## Computed elastic constant C13 and effective electron mass of selected crystals that contain phosphorus

The elastic constant C13 and effective electron mass in this table were calculated for 6 crystals that contain phosphorus with r2SCAN+D3(BJ). The calculations were run in VASP.

| crystal | C13 (GPa) | electron mass (mₑ) |
|---|---|---|
| Mg3P2 (P-3m1) | 33 | 0.3 |
| Al3GaSb2P2 (P-4m2) | 54 | 0.4 |
| AlGePS (P3m1) | 12 | 0.5 |
| AlSnPS (P3m1) | 14 | 0.5 |
| AlSiPS (P3m1) | 11 | 0.5 |
| PI3 (P6_3) | 5 | 1.3 |

The effective electron mass and the elastic constant C13 tend to move in opposite directions: a larger effective electron mass usually comes with a lower elastic constant C13. Not every pair follows the pattern. For Al3GaSb2P2 and Mg3P2, the effective electron masses are 0.4 mₑ and 0.3 mₑ, so Al3GaSb2P2 has the larger effective electron mass, yet the elastic constants C13 are 54 GPa and 33 GPa, and the elastic constant C13 of Al3GaSb2P2 is the higher one.